The table lists the densities of states near the Fermi level of 11 crystals of three elements, calculated with PW91 in ABINIT. The calculations start from structures that had already been relaxed with PBEsol. The mean atomic mass is given by the composition alone and requires no calculation of the crystal.

| crystal | structure | DOS within 0.2 eV of the Fermi level (states/eV per atom) | mean atomic mass (u) |
|---|---|---|---|
| Si2GeC2 | R3m | 0.1 | 31 |
| Ga2AsN | P3m1 | 0.1 | 57 |
| ZrHfC2 | P4/mmm | 0.1 | 73 |
| ZrHfNi6 | P-6m2 | 0.3 | 78 |
| InNi2Sn | Heusler | 0.3 | 88 |
| ZrHfSi2 | Pmmn | 0.4 | 81 |
| Ta3NiSi4 | Pm | 0.4 | 89 |
| Zr2SnO3 | P-6m2 | 0.5 | 58 |
| Zr2PbO3 | P-6m2 | 0.6 | 73 |
| TaNb2W | F-43m | 1.0 | 138 |
| Ti2TaW | F-43m | 1.6 | 115 |

A mean density of states near the Fermi level of 1.0 states/eV per atom applies to the 3 crystals that contain tantalum, while the rest average 0.3 states/eV per atom. The density of states near the Fermi level and the mean atomic mass tend to rise together in this table. Zr2SnO3 has a higher density of states near the Fermi level than InNi2Sn (0.5 states/eV per atom against 0.3 states/eV per atom), yet its mean atomic mass is lower, at 58 u against 88 u.